The table below lists the density and volume per atom of 13 crystals of space group P6mm, as I calculated them with PBE in VASP 6.6.1. The mean atomic mass in the table is not a calculated result. It follows from the formula.

| crystal | mean atomic mass (u) | density (g/cm³) | volume per atom (Å³) |
|---|---|---|---|
| BeB3N3 | 11.92 | 1.8 | 10.82 |
| Be2Se3 | 50.99 | 4.7 | 17.94 |
| IrRuSi3 | 75.51 | 6.8 | 18.34 |
| ScSb2P3 | 63.57 | 4.9 | 21.51 |
| Mg3CdS2 | 41.57 | 3.1 | 22.23 |
| Si3Cl2 | 31.03 | 2.3 | 22.70 |
| Ta2Al3 | 88.57 | 6.2 | 23.82 |
| SnSe2 | 92.22 | 5.8 | 26.27 |
| In2S | 87.23 | 5.3 | 27.44 |
| ScInTeSe | 91.59 | 5.1 | 29.57 |
| GaSb5 | 113.09 | 6.1 | 30.78 |
| Sn3Te2O | 104.55 | 5.2 | 33.28 |
| Sr3Si2 | 63.81 | 2.1 | 50.56 |

I find that a higher mean atomic mass usually goes with a larger volume per atom here. One deviation concerns SnSe2 and Sr3Si2: with 92.22 u against 63.81 u, SnSe2 has the higher mean atomic mass, yet its volume per atom, 26.27 Å³, is smaller than the 50.56 Å³ of Sr3Si2.